This page gathers elastic constant C11, Poisson's ratio and elastic constant C44 for 16 crystals of space group P-6m2. None of these numbers are measured. They come from MACE-MPA-0 calculations run in MACE.

```
crystal     C11 (GPa)  Poisson's ratio  C44 (GPa)
Nb6AlSiC4         357            0.291     131.17
VMo2N3            573            0.301     161.48
AlGaW4C2          328            0.312     119.32
MnFe7             373            0.313      71.65
LuSc2AlO6         248            0.321      88.58
Ni3SnBi           168            0.323      37.85
Nb4WC2N3          643            0.324     113.33
CoRu2Mo           427            0.335      93.14
In2CdGeO6         188            0.348      34.61
HfTiWC            272            0.355      57.12
InAg6Sn            90            0.361      19.69
Sc2CuAgO4         193            0.366      12.04
InCo4Bi           185            0.378      16.83
Sc2GaInS6         102            0.378      29.83
Sc2GaInSe6         74            0.392      22.33
Ag2AuSn            78            0.410      13.65
```

On the whole, a higher Poisson's ratio goes with a lower elastic constant C44 in this table. Expect some exceptions. An example that breaks the pattern: Nb4WC2N3 (Poisson's ratio 0.324, elastic constant C44 113.33 GPa) and MnFe7 (Poisson's ratio 0.313, elastic constant C44 71.65 GPa). Although the Poisson's ratio of Nb4WC2N3 is higher, its elastic constant C44 is higher. Likewise, Sc2GaInSe6 and Sc2CuAgO4 do not follow the pattern. Although the Poisson's ratio of Sc2GaInSe6 (0.392) is higher than that of Sc2CuAgO4 (0.366), the elastic constant C44 of Sc2GaInSe6 (22.33 GPa) is higher than that of Sc2CuAgO4 (12.04 GPa). Taking only the 3 crystals that contain aluminium, the mean elastic constant C44 comes to 113.02 GPa. The rest of the table gives 52.58 GPa. VMo2N3 comes out on top in elastic constant C44, at 161.48 GPa, while Sc2CuAgO4 sits at the bottom with 12.04 GPa.